Calculated ionisation energy, minimum direct gap and electron affinity of films with (001) faces

We calculated the ionisation energy, minimum direct gap and electron affinity of 17 films with (001) faces with HSE06@PBE. The runs were done in GPAW. The table shows the results. The geometries used here were relaxed with another method, PBE.

| crystal | crystal structure | film | ionisation energy (eV) | minimum direct gap (eV) | electron affinity (eV) |
|---|---|---|---|---|---|
| Na2SO4(001) | Fddd | 6.2 Å | 8.373 | 6.36 | 2.05 |
| BaWO4(001) | I4_1/a | 12.9 Å | 8.141 | 6.27 | 1.87 |
| NaBr(001) | rock salt | 15.1 Å | 7.254 | 5.26 | 2.00 |
| MgSiO3(001) | Pnma | 9.7 Å | 8.069 | 5.21 | 2.88 |
| HfO2(001) | rutile | 11.3 Å | 6.727 | 5.14 | 1.65 |
| MgO(001) | rock salt | 8.5 Å | 6.530 | 5.05 | 1.48 |
| Si3GeO8(001) | Immm | 9.2 Å | 8.865 | 4.03 | 4.91 |
| AgCl(001) | rock salt | 16.9 Å | 6.715 | 3.78 | 4.21 |
| KSClO3(001) | – | 7 Å, S at the surface | 6.862 | 3.59 | 3.28 |
| AgBr(001) | rock salt | 11.7 Å | 6.522 | 3.48 | 4.30 |
| BaS(001) | rock salt | 12.9 Å | 4.894 | 3.06 | 1.84 |
| Si2Ge(001) | C2/m | 3.8 Å, H-capped | 5.398 | 2.76 | 2.69 |
| Si(001) | diamond | 5.5 Å, H-capped | 5.802 | 2.75 | 3.07 |
| SnO2(001) | Pbcn | 5.3 Å | 8.707 | 2.16 | 6.55 |
| Ge(001) | P4_32_12 | 7.1 Å, H-capped | 5.506 | 2.08 | 3.46 |
| YN(001) | rock salt | 12.3 Å | 3.949 | 1.35 | 2.60 |
| SiGe(001) | Pmma | 22.4 Å, H-capped | 4.846 | 1.28 | 3.56 |

The minimum direct gap is largest for Na2SO4(001) (6.36 eV) and smallest for SiGe(001) (1.28 eV). Crystals with a larger minimum direct gap mostly have a higher ionisation energy. Compare MgO(001) and SnO2(001). MgO(001) has a larger minimum direct gap, 5.05 eV against 2.16 eV. Yet its ionisation energy is lower, 6.530 eV against 8.707 eV. NaBr(001) and Si3GeO8(001) are another exception. NaBr(001) has the larger minimum direct gap (5.26 eV against 4.03 eV), but its ionisation energy is lower: 7.254 eV against 8.865 eV.